The table lists 9 films that contain tellurium with their electron affinity and band gap, calculated with rev-vdW-DF2 in VASP. The crystal structures had been relaxed beforehand with PBEsol.

```
crystal            crystal structure    film  electron affinity (eV)  band gap (eV)
Pb2TeS(110)                   P4/mmm   6.3 Å                     3.7           0.86
ZnTe(10-10)                 wurtzite  14.8 Å                     3.7           1.53
PbTe(001)                  rock salt   9.7 Å                     3.9           0.74
Ge3TeSeS(010)                     Cm   7.9 Å                     4.3           0.74
InTlTe2(101)                  I4/mcm  10.8 Å                     4.3           0.56
Ge4Sn2Te3Se3(010)                 Cm  18.8 Å                     4.3           0.34
LiSbTe2(100)                 P-42_1m  14.6 Å                     4.5           0.54
In2TeS(100)                   Pmn2_1   6.3 Å                     4.9           0.19
TeSe5(100)                        C2  21.1 Å                     5.2           0.46
```

The band gap and the electron affinity tend to move in opposite directions. Against the tendency, the electron affinity of LiSbTe2(100) is larger than that of Ge4Sn2Te3Se3(010) (4.5 eV against 4.3 eV), although LiSbTe2(100) has the larger band gap (0.54 eV against 0.34 eV). The band gap ranges from 0.19 eV for In2TeS(100) to 1.53 eV for ZnTe(10-10).